## Calculated maximum atomic spin moment and density of states near the Fermi level for crystals that contain ruthenium

This table covers 10 crystals that contain ruthenium. Its columns hold the maximum atomic spin moment and density of states near the Fermi level, which we obtain from SCAN calculations in VASP 6.6.1. Before these calculations, we relax the crystal structures with PBE. The formula fixes the mean atomic mass, so no calculation enters it.

```
crystal	structure	max. spin moment of an atom (μB)	mean atomic mass (u)	DOS within 0.2 eV of the Fermi level (states/eV per atom)
Ca2NbRuO6	I4/m	0.798	37.01	0.247
Sr2ZrRuO6	I4/m	0.000	46.35	0.738
Sr2NbRuO6	I4/m	0.792	46.52	0.312
SrRuO3	I4/mcm	1.390	47.34	0.248
SrRuO3	cubic perovskite	1.426	47.34	0.232
SrRuO3	Imma	0.000	47.34	1.079
CaHfRu2O6	R32	0.000	51.67	0.843
BaSrRu2O6	Imm2	1.367	52.31	0.244
Sr2RuPbO6	I4/m	0.001	57.95	0.989
Ba2TaRuO6	P4/mmm	0.000	65.27	0.452
```

The maximum atomic spin moment and the density of states near the Fermi level mostly move in opposite directions in this table. Sr2RuPbO6 and Ba2TaRuO6 break the tendency. The maximum atomic spin moment is larger for Sr2RuPbO6 (0.001 μB, against 0.000 μB), while the density of states near the Fermi level is higher for Sr2RuPbO6 (0.989 states/eV per atom, against 0.452 states/eV per atom).

Whether all of these crystals can be made remains open, since calculations of this kind do not settle it. Some exist only on paper.